# Bulk modulus and elastic constant C33 of crystals of space group R3m

The table below collects the bulk modulus and elastic constant C33 for 10 crystals of space group R3m, computed with PET-OMAD-S in UPET. Keep in mind that the mean atomic mass is not an output of the calculations, because the formula fixes it.

| crystal | mean atomic mass (u) | bulk modulus (GPa) | C33 (GPa) |
|---|---|---|---|
| AlGa3Bi4 | 134.01 | 40 | 70.7 |
| SnPbTeSe | 133.12 | 45 | 51.3 |
| Ge2SnPb | 117.79 | 44 | 77.5 |
| SrAg4SbAs | 102.25 | 62 | 81.4 |
| MgHg4S5 | 98.70 | 58 | 87.5 |
| AlGaBiAs | 95.15 | 49 | 91.4 |
| Ga2In5SbAs6 | 91.77 | 52 | 101.1 |
| Al2Ga3Sb4As | 82.51 | 51 | 102.7 |
| Si5Ge2C3 | 32.17 | 125 | 266.3 |
| ZnSiN2 | 30.37 | 182 | 363.1 |

There's a trend here: go to a higher bulk modulus and the mean atomic mass tends to be lower. One exception is SrAg4SbAs against Al2Ga3Sb4As: SrAg4SbAs has the higher bulk modulus (62 GPa against 51 GPa), yet its mean atomic mass is higher, 102.25 u against 82.51 u.